For 14 crystals that contain nickel, the volume per atom and longitudinal speed of sound were calculated with EAM using LAMMPS, and the results are given below.

```
crystal	structure	volume per atom (Å³)	longitudinal speed of sound (km/s)
CoNi2	CdI2 type	11.09	5.649
CoNi2Cu	P2/m	11.17	5.496
FeCoNi	Pmm2	11.22	5.106
CoNi5CuPt	I2_12_12_1	11.25	5.046
AlNi	P4/mmm	11.36	6.338
Fe4Ni	R-3m	11.69	5.619
Al2CoNi	P2_1	11.71	6.732
NiCu7	Fm-3m	11.77	4.841
FeNiPd	Imm2	12.63	4.721
Co2NiPt3	C2/m	12.83	4.349
Ni2PdPt2	Imm2	13.30	4.258
NiAgPt2	R-3m	14.12	3.995
NiAu7	Fm-3m	16.32	3.419
Ta4NiPt	I422	16.65	3.842
```

As a tendency, the volume per atom decreases as the longitudinal speed of sound increases, so crystals with a higher longitudinal speed of sound mostly show a smaller volume per atom. An exception is Al2CoNi, whose longitudinal speed of sound of 6.732 km/s is higher than that of CoNi2Cu (5.496 km/s), while its volume per atom, 11.71 Å³, is larger than that of CoNi2Cu, 11.17 Å³. The comparison of AlNi and FeCoNi gives one more exception. For AlNi, the longitudinal speed of sound is 6.338 km/s and the volume per atom is 11.36 Å³, while for FeCoNi they are 5.106 km/s and 11.22 Å³, so here the higher longitudinal speed of sound comes with a volume per atom that is larger. Taking the 5 crystals that contain platinum separately, their mean longitudinal speed of sound is 4.298 km/s, compared with 5.325 km/s for the remaining crystals. The longitudinal speed of sound ranges from 3.419 km/s for NiAu7 to 6.732 km/s for Al2CoNi.